**Longitudinal speed of sound, shear modulus, mean nearest-neighbour distance and bulk modulus across crystals that contain tantalum**

Calculated longitudinal speed of sound, shear modulus, mean nearest-neighbour distance and bulk modulus for 15 crystals that contain tantalum follow. Method: MACE-MPA-0, program: MACE 0.3.16.

| crystal | structure | longitudinal speed of sound (km/s) | shear modulus (GPa) | mean nearest-neighbour distance (Å) | bulk modulus (GPa) |
|---|---|---|---|---|---|
| TaMo2CN2 | Amm2 | 7.465 | 160.26 | 2.1840 | 402 |
| Ta2NbMoC4 | C2/m | 7.360 | 187.12 | 2.2039 | 355 |
| TaV4C5 | I4/mmm | 8.661 | 194.11 | 2.0490 | 323 |
| TaW | Cmmm | 4.877 | 95.18 | 2.7907 | 297 |
| ZrTaN2 | P-3m1 | 6.529 | 121.44 | 2.2415 | 295 |
| TaVRuW | F-43m | 5.468 | 94.99 | 2.7130 | 291 |
| Ta2NbCN2 | Pm | 5.708 | 83.14 | 2.0888 | 271 |
| TaCo8NiW2 | Pmm2 | 5.874 | 137.33 | 2.5324 | 252 |
| Ta5CoMo4 | P4/mmm | 5.075 | 77.75 | 2.7648 | 248 |
| Ta2Nb2AsP3 | Pm | 6.262 | 116.11 | 2.5276 | 210 |
| Zr2Ta5NbSi4 | Cmm2 | 5.616 | 101.30 | 2.6458 | 199 |
| Ta2NbGe6 | C222 | 5.796 | 116.31 | 2.6942 | 185 |
| HfTa3Si4 | Pm | 5.306 | 96.33 | 2.5093 | 185 |
| K2TaSbO6 | P4/mmm | 7.066 | 109.74 | 2.1752 | 157 |
| Sr2LaTaAs4 | C2/m | 4.121 | 34.45 | 2.8365 | 59 |

The table shows mean nearest-neighbour distance falling as longitudinal speed of sound rises. Crystals with a higher longitudinal speed of sound mostly have a smaller mean nearest-neighbour distance. Compare ZrTaN2 and Ta2NbCN2: longitudinal speed of sound is 6.529 km/s and 5.708 km/s, mean nearest-neighbour distance is 2.2415 Å and 2.0888 Å. So ZrTaN2 has the higher longitudinal speed of sound but the larger mean nearest-neighbour distance.